The following table collects density of states near the Fermi level, surface energy and work function for 12 films that contain niobium. These are calculated values, obtained with PBE using VASP 6.6.1.

| crystal | crystal structure | film | DOS within 0.2 eV of the Fermi level (states/eV per atom) | surface energy (J/m²) | work function (eV) |
|---|---|---|---|---|---|
| Nb4N5(001) | I4/m | 6.4 Å | 0.36 | 1.19 | 3.11 |
| NbMoN2(11-20) | P3m1 | 4.4 Å | 0.64 | 2.46 | 3.79 |
| NbW2(100) | Fmmm | 6.4 Å | 1.22 | 3.55 | 4.10 |
| Nb2CS(010) | Imm2 | 6.4 Å | 0.39 | 1.73 | 4.89 |
| NbN(11-20) | WC type | 10.4 Å | 0.48 | 2.85 | 4.06 |
| NbMo(010) | Cmmm | 6.9 Å | 1.13 | 2.56 | 4.60 |
| ZrHfNbN3(100) | P2_1/m | 5.6 Å | 0.56 | 2.40 | 4.39 |
| Nb3B2(100) | P4/mbm | 6.2 Å | 0.85 | 3.11 | 3.85 |
| ZrNbSi2(11-20) | R-3m | 3.7 Å | 0.57 | 1.78 | 4.14 |
| TiNbSi4(110) | F222 | 8.4 Å | 0.47 | 2.35 | 4.19 |
| NbVCN(11-20) | P3m1 | 7.3 Å | 0.82 | 2.54 | 3.93 |
| Zr2Ti2NbN5(100) | C2/m | 13.6 Å | 0.48 | 2.49 | 4.12 |

- There is a tendency in the table for the surface energy to be higher where the density of states near the Fermi level is higher.
- NbMoN2(11-20) and NbN(11-20) are one example that goes against this tendency. NbMoN2(11-20) has the higher density of states near the Fermi level (0.64 states/eV per atom against 0.48 states/eV per atom), but its surface energy is lower: 2.46 J/m² against 2.85 J/m².
- ZrNbSi2(11-20) and Zr2Ti2NbN5(100) also go against the tendency. ZrNbSi2(11-20) has the higher density of states near the Fermi level of the two, 0.57 states/eV per atom compared with 0.48 states/eV per atom, but its surface energy of 1.78 J/m² is lower than the 2.49 J/m² of Zr2Ti2NbN5(100).
- Of all the crystals listed, NbW2(100) has the highest surface energy, at 3.55 J/m². The lowest surface energy belongs to Nb4N5(001), at 1.19 J/m².